This table holds calculated minimum direct gaps for 8 crystals of space group Immm. The method is PBEsol, and the program is FLEUR. Before these calculations, each structure was relaxed with r2SCAN. The mean atomic mass is derived from the formula alone.

```
crystal    minimum direct gap (eV)  mean atomic mass (u)
RbK2Cl3                      4.928                    45
ScAl2N3                      2.114                    23
Mg3Cd2O5                     1.828                    38
TiSi2GeO8                    1.585                    25
Sc2AlN3                      1.520                    26
Hf3PbO8                      1.383                    73
CuBiO2                       0.671                    76
Pb3Se2S                      0.292                   135
```

By and large, the crystals with the larger minimum direct gap are those with the lower mean atomic mass. Against this tendency, the minimum direct gap of RbK2Cl3 exceeds that of TiSi2GeO8 (4.928 eV against 1.585 eV), while its mean atomic mass is higher: 45 u against 25 u. The minimum direct gap is largest for RbK2Cl3, at 4.928 eV, and smallest for Pb3Se2S, at 0.292 eV.